## Worked example with crystals of two elements and their mean nearest-neighbour distance and density

For this exercise we took 8 crystals of two elements and calculated their mean nearest-neighbour distance and density with MACE-MPA-0, using MACE. The results are in the table.

| crystal | structure | mean nearest-neighbour distance (Å) | density (g/cm³) |
|---|---|---|---|
| PdIr5 | P-3m1 | 2.71 | 20.41 |
| CrIr3 | Cu3Au type | 2.71 | 18.63 |
| Pt4B | R-3m | 2.26 | 18.27 |
| Ta3Zn | Pmm2 | 2.80 | 14.63 |
| Ru3Mo2 | P3m1 | 2.68 | 11.23 |
| MgAu | P4/nmm | 2.78 | 9.66 |
| RuGe2 | fluorite | 2.55 | 7.97 |
| Sc5Ge3 | P6_3/mcm | 2.77 | 4.52 |

Looking down the mean nearest-neighbour distance column, we found the largest value for Ta3Zn (2.80 Å) and the smallest for Pt4B (2.26 Å). In this set of crystals, the density told us little about the mean nearest-neighbour distance. We saw no clear pattern between them.